All values of density and mean nearest-neighbour distance in this table come from PBE calculations performed with the unnamed plane-wave code on 14 crystals that contain niobium.

```
crystal	structure	density (g/cm³)	mean nearest-neighbour distance (Å)
Nb3Ge	Pm-3n	8.48	2.66
NbCrW2As2	P4mm	11.49	2.61
NbMoAs2	P-3m1	8.28	2.59
YNbS2O2	P-4m2	4.57	2.33
HfNbCN	R3m	10.64	2.25
ZrNbO4	P4/mmm	6.37	2.18
TaNb2CN2	Imm2	10.19	2.18
ZrNb2Mo2N5	Imm2	8.23	2.16
Ca2ZrNbO6	I4/m	4.60	2.13
HfTiTaNbO8	P-1	7.24	2.02
LiNbO3	R-3c	4.52	1.99
KLiNb2O6	R3	4.16	1.98
Nb2Si3C5	P3m1	4.56	1.96
Li7NbO6	R3	2.99	1.93
```

Moving to entries with a higher density, one usually finds that the mean nearest-neighbour distance is larger as well. An exception is ZrNb2Mo2N5: its density (8.23 g/cm³) is higher than that of YNbS2O2 (4.57 g/cm³), yet its mean nearest-neighbour distance, 2.16 Å, is smaller than that of YNbS2O2 (2.33 Å).

The lowest density is found for Li7NbO6 (2.99 g/cm³), the highest density for NbCrW2As2 (11.49 g/cm³). A mean density of 4.92 g/cm³ is found for the 7 entries that contain oxygen, while the remaining entries give 8.84 g/cm³.

It should be kept in mind that such calculations do not tell whether every one of these crystals can be made. Several exist only on paper.